Calculated band gaps for crystals of two elements

Listed here are 10 crystals of two elements with their band gaps. These are calculated values, obtained with HSE06+SOC in the unnamed code, not measurements. The mean atomic mass is given from the formula of each crystal. No calculation of the structure enters it.

\begin{tabular}{lrr}
\hline
crystal & mean atomic mass (u) & band gap (eV) \\
\hline
SrF2 (fluorite) & 41.87 & 8.99 \\
LiI (rock salt) & 66.92 & 4.91 \\
Ga2O3 (corundum) & 37.49 & 4.65 \\
Na2Te (antifluorite) & 57.86 & 2.60 \\
Ta3N5 (Cmcm) & 76.61 & 2.22 \\
TlI (CsCl type) & 165.64 & 1.33 \\
InN (wurtzite) & 64.41 & 0.71 \\
CoSb3 (skutterudite) & 106.05 & 0.55 \\
Sb2Te3 (tetradymite) & 125.26 & 0.18 \\
YSb (rock salt) & 105.33 & 0.00 \\
\hline
\end{tabular}

The mean atomic mass and the band gap tend to run in opposite directions here. Where the mean atomic mass is higher, the band gap is mostly smaller. Compare TlI with YSb: the mean atomic mass of TlI is higher (165.64 u against 105.33 u), while its band gap is larger (1.33 eV against 0.00 eV). This runs against the tendency. Comparing LiI with Na2Te gives one more exception: LiI has a higher mean atomic mass, 66.92 u against 57.86 u, yet a larger band gap, 4.91 eV against 2.60 eV. The band gap ranges from 0.00 eV for YSb to 8.99 eV for SrF2. The 3 crystals that contain antimony have a mean band gap of 0.24 eV. For the others the mean is 3.63 eV.